Data for crystals of space group P4/mmm: Grüneisen parameter, heat capacity at 300 K, density and linear thermal expansion coefficient at 300 K

Listed here are the Grüneisen parameter, heat capacity at 300 K, density and linear thermal expansion coefficient at 300 K of 7 crystals of space group P4/mmm, each value calculated with LDA in VASP 6.6.1.

<table>
<tr><th>crystal</th><th>Grüneisen parameter at 300 K</th><th>isobaric heat capacity at 300 K (J/(K·mol of atoms))</th><th>density (g/cm³)</th><th>linear thermal expansion at 300 K (×10⁻⁶/K)</th></tr>
<tr><td>MnFe</td><td>2.22</td><td>24.3</td><td>9.354</td><td>8.75</td></tr>
<tr><td>NiIrSi4</td><td>1.72</td><td>21.9</td><td>7.193</td><td>7.90</td></tr>
<tr><td>Sc2AsP</td><td>1.47</td><td>22.8</td><td>4.396</td><td>9.51</td></tr>
<tr><td>Ca2TeSe</td><td>1.57</td><td>24.4</td><td>4.345</td><td>15.30</td></tr>
<tr><td>CaLa</td><td>0.21</td><td>25.6</td><td>4.250</td><td>3.26</td></tr>
<tr><td>K4SeS</td><td>1.26</td><td>24.8</td><td>2.252</td><td>23.22</td></tr>
<tr><td>K2HCl</td><td>1.42</td><td>23.1</td><td>1.839</td><td>31.44</td></tr>
</table>

The density of MnFe, 9.354 g/cm³, is the highest in the table, and that of K2HCl, 1.839 g/cm³, is the lowest. The Grüneisen parameter tends to grow with the density, with some exceptions. The tendency does not hold for CaLa and K2HCl. The density of CaLa is higher (4.250 g/cm³ against 1.839 g/cm³), but its Grüneisen parameter (0.21) is smaller than that of K2HCl (1.42).